This table presents the defect formation energy and gap between filled and empty levels of 11 point defects in crystals that contain scandium. The values were computed with r2SCAN using VASP.

```
crystal     crystal structure                                               defect  defect formation energy (eV)  gap between filled and empty levels (eV)
Sc2AlIn2N5               C2/m                  Al-on-In antisite, cell of 30 atoms                        -2.482                                      1.97
ScSbTe2Se                   –           Se-on-Sb antisite, sheet, cell of 35 atoms                         1.682                                      0.00
YScSiO5                    C2                     Y interstitial, cell of 33 atoms                         4.425                                      0.31
Sc4In3N7                 C2/m    Sc-on-In antisite (site 2 of 2), cell of 28 atoms                        -4.571                                      1.59
ScZn3GaO6                 R3m    Ga-on-Zn antisite (site 3 of 3), cell of 33 atoms                         0.361                                      0.00
Sc2AlN3                  Cmcm                     O interstitial, cell of 25 atoms                        -1.550                                      0.89
ScAl2InN4                P3m1  N vacancy (next to 3 Al and 1 Sc), cell of 31 atoms                         5.046                                      0.00
YSc2InN4                 P2/m    In-on-Sc antisite (site 1 of 2), cell of 32 atoms                         4.559                                      1.32
ScNiSb           half-Heusler                         Sb vacancy, cell of 47 atoms                         5.300                                      0.00
ScInN2                   R-3m                  Sc-on-In antisite, cell of 28 atoms                        -4.465                                      2.12
Y2ScAlO6                   R3            Y vacancy (site 2 of 2), cell of 39 atoms                        13.348                                      0.05
```

At the upper end of the range of defect formation energies stands the Y vacancy in Y2ScAlO6 with 13.348 eV, and at the lower end the Sc-on-In antisite in Sc4In3N7 with -4.571 eV. A higher defect formation energy is usually accompanied by a smaller gap between filled and empty levels in this table. An exception is the In-on-Sc antisite in YSc2InN4 compared with the Ga-on-Zn antisite in ScZn3GaO6. Its defect formation energy is higher: 4.559 eV versus 0.361 eV. Its gap between filled and empty levels is larger: 1.32 eV versus 0.00 eV.